This table contains volume per atom and Fermi velocity of 9 crystals that contain titanium, computed at the rMS-RPBEl level with VASP. No calculation is involved in the mean atomic mass, which is fixed by the formula.

| crystal | structure | volume per atom (Å³) | mean Fermi velocity (×10⁵ m/s) | mean atomic mass (u) |
|---|---|---|---|---|
| TiVIrMo | F-43m | 14.4 | 3.492 | 97 |
| TiIrWMo | F-43m | 15.2 | 3.693 | 130 |
| TiAlAg2 | P4/mmm | 16.7 | 5.399 | 73 |
| TiTaIrMo | F-43m | 15.6 | 4.672 | 129 |
| TiSi2 | I4/mmm | 14.2 | 4.738 | 35 |
| TiAlCu2 | P4/mmm | 13.7 | 5.722 | 50 |
| ZrTiIrMo | F-43m | 16.5 | 3.731 | 107 |
| TiAlPt2 | P4/mmm | 14.7 | 3.857 | 116 |
| TiSi | CsCl type | 15.1 | 2.573 | 38 |

No clear relation between the Fermi velocity and the mean atomic mass is seen in this table. The crystals TiTaIrMo and TiSi2 have nearly the same Fermi velocity (4.672 ×10⁵ m/s and 4.738 ×10⁵ m/s) but clearly different values of mean atomic mass (129 u and 35 u). The mean Fermi velocity is 4.993 ×10⁵ m/s for the 3 crystals that contain aluminium and 3.817 ×10⁵ m/s for all others.

The synthesis of all of these crystals is not shown to be possible by such calculations. Some exist only on paper.